This table collects our PBE+D3(BJ) results for the maximum gap near the Fermi level and substitution energy of 8 point defects in crystals that contain sulfur. We run all calculations in VASP 6.6.1.

```
crystal,crystal structure,defect,max. gap near the Fermi level (eV),substitution energy (eV)
WMoSe3S,Cm,"Sb-doped, cell of 24 atoms",0.62,2.6
PtSnS4,P3m1,"Bi-doped, cell of 36 atoms",0.40,1.3
WS2,P6_3/mmc,"Cl-doped, cell of 24 atoms",0.63,1.6
W4TeS7,P3m1,"P-doped, cell of 36 atoms",0.59,1.5
Bi2Sb2Te3S3,R3m,"Ge-doped, cell of 30 atoms",0.47,0.8
W3MoSe4S4,P-6m2,"P-doped, cell of 36 atoms",0.46,1.3
ZrSnSe2S2,P3m1,"Ga-doped, cell of 24 atoms",0.22,0.5
SnS2,CdI2 type,"Hf-doped, −2.4% biaxial strain in the (0001) plane, cell of 27 atoms",1.23,-2.9
```

The substitution energy ranges from −2.9 eV for Hf-doped SnS2 to 2.6 eV for Sb-doped WMoSe3S. For these crystals, the maximum gap near the Fermi level tells us little about the substitution energy: the two show no clear relation. Averaged over the 3 crystals that contain tin, the substitution energy is −0.4 eV, against 1.6 eV for the remaining crystals. The defects carry no charge, and the energies assume exchange of atoms with the pure elements.